**Data on sheets that contain sulfur: in-plane Young's modulus and mean nearest-neighbour distance**

The values in this table are calculated in-plane Young's modulus and mean nearest-neighbour distance for 9 sheets that contain sulfur, obtained with PET-OMat-S as implemented in UPET 0.3.1.

| crystal | in-plane Young's modulus (N/m) | mean nearest-neighbour distance (Å) |
|---|---|---|
| Ta3Se2S4 | 75.01 | 2.5078 |
| Hf2SeS3 | 70.55 | 2.5711 |
| AlGa5Se3S3 | 68.45 | 2.4143 |
| HfSeS | 68.29 | 2.5966 |
| TiS2 | 68.28 | 2.4301 |
| Sn2SeS3 | 60.02 | 2.6229 |
| HfSn3SeS7 | 58.39 | 2.5791 |
| NbTeS | 46.74 | 2.5972 |
| Pb2SeS | 33.86 | 2.7590 |

Across the table, the mean nearest-neighbour distance tends to be smaller in crystals whose in-plane Young's modulus is higher. The tendency does not hold for Ta3Se2S4 and AlGa5Se3S3. Although the in-plane Young's modulus of Ta3Se2S4, 75.01 N/m, is higher than that of AlGa5Se3S3, 68.45 N/m, its mean nearest-neighbour distance of 2.5078 Å is larger than the 2.4143 Å of AlGa5Se3S3. Pb2SeS has the largest mean nearest-neighbour distance, 2.7590 Å, while AlGa5Se3S3 has the smallest, 2.4143 Å.